# Table of ionisation energy and electron affinity for films that contain hafnium

Using SIESTA with PBE, we computed the ionisation energy and electron affinity of 13 films that contain hafnium. The results are listed in the table. The atomic positions and cell shapes came from an earlier relaxation with PBEsol.

```
crystal	crystal structure	film	ionisation energy (eV)	electron affinity (eV)
Li2HfF6(10-10)	P-31m	4.3 Å	8.507	0.9
HfSiO4(110)	I4_1/amd	9.3 Å	7.788	3.3
HfSnO4(100)	Cmmm	13.6 Å	7.464	6.0
HfGeO4(100)	I-4m2	5.7 Å	6.270	3.7
HfZnO3(11-20)	R3c	7.9 Å	6.148	3.1
Zr4HfSe10(10-11)	R-3m	8.5 Å	5.413	5.3
BaHfTe3(100)	Pnma	16.1 Å	5.027	4.3
KLaHf2O6(100)	I-42m	5.7 Å	4.971	1.1
SrHfO3(100)	I4/mcm	5.7 Å	4.865	0.9
HfGeTe4(110)	Cmc2_1	7.7 Å	4.724	4.1
HfTiO4(001)	P2_1	5.1 Å	4.562	1.7
ZrHfO4(001)	P2_1	5.2 Å	4.392	1.1
HfSiC2(11-20)	P3m1	8.2 Å	3.373	2.9
```

With an ionisation energy of 5.027 eV, BaHfTe3(100) was almost level with KLaHf2O6(100), which had 4.971 eV. The electron affinity of the two, however, was 4.3 eV and 1.1 eV, a clear difference. Within this set of crystals, ionisation energy and electron affinity showed no clear connection.